The lattice parameter c and minimum direct gap of 15 crystals with the wurtzite structure were calculated with AM05, using VASP, and are collected in the table. The mean atomic mass is fixed by the formula and is not an output of the calculations.

```
crystal  mean atomic mass (u)   c (Å)  minimum direct gap (eV)
BN                      12.41  4.2024                     8.21
SiC                     20.05  5.0446                     3.87
MgO                     20.15  5.0478                     3.49
ZnO                     40.69  5.2325                     0.80
GeC                     42.32  5.3257                     2.82
ZnS                     48.72  6.2237                     2.25
ZnSe                    72.18  6.5571                     1.34
CdS                     72.23  6.7418                     1.19
InP                     72.90  6.8177                     0.70
AlSb                    74.37  7.1683                     0.98
MgTe                    75.95  7.4413                     2.44
CdSe                    95.69  7.0546                     0.61
ZnTe                    96.49  7.0701                     1.28
PbS                    119.63  5.9540                     1.36
CdTe                   120.00  7.5511                     0.72
```

The lattice parameter c and the mean atomic mass tend to rise together. The tendency does not hold for InP and PbS. Although InP has the larger lattice parameter c of the two (6.8177 Å, 5.9540 Å), its mean atomic mass of 72.90 u is lower than the 119.63 u of PbS. Splitting the table, the 3 crystals that contain tellurium average 7.3542 Å in lattice parameter c, while the others average 5.9475 Å.